UPET calculations at the PET-OMat-S level gave the Young's modulus, formation energy, elastic constant C44 and maximum zone-centre phonon frequency without LO shift of the 16 crystals of space group R3m that contain nickel listed here. Whether every crystal listed can be made is not settled by these calculations. Some are known only on paper.

```
crystal     Young's modulus (GPa)  formation energy (eV/atom)  C44 (GPa)  max. phonon at Γ, no LO shift (cm⁻¹)
V2CoNiSi2                  238.71                      -0.474      89.87                                368.01
Ta3AlNi8                   224.53                      -0.284      74.91                                406.79
Sc2Ni2SnTe                 145.50                      -0.798      61.52                                244.56
BaZn2Ni                     42.45                      -0.205       7.69                                202.97
ZrHfNi2Sn2                 184.43                      -0.659      81.23                                224.05
Mn2NiAuBi2                  63.10                       0.097      24.46                                188.02
CoNi2Cu                    215.21                       0.037      68.01                                292.70
NiAgPI                      25.10                       0.076       1.92                                348.81
SrTiNi2P2                  111.32                      -0.736      33.16                                331.62
NiSnAs2                     41.41                      -0.019      11.54                                252.31
Al2Ni2Cu3                  133.73                      -0.125      53.65                                342.99
NiAgAsI                     36.92                       0.017       7.38                                187.41
Co2NiPtSi8                 128.21                      -0.424      44.92                                393.09
Li4NiHg2Sn                  51.53                      -0.324      16.92                                360.78
Ni3Ag4Mo                    98.66                       0.307      40.05                                253.89
CoNiRu2Si8                 106.84                      -0.353      48.05                                356.71
```

Crystals with a higher elastic constant C44 mostly have a higher Young's modulus. One exception: ZrHfNi2Sn2 has a higher elastic constant C44 than Ta3AlNi8 (81.23 GPa against 74.91 GPa), while its Young's modulus is lower (184.43 GPa against 224.53 GPa). The Young's modulus is highest for V2CoNiSi2 (238.71 GPa) and lowest for NiAgPI (25.10 GPa).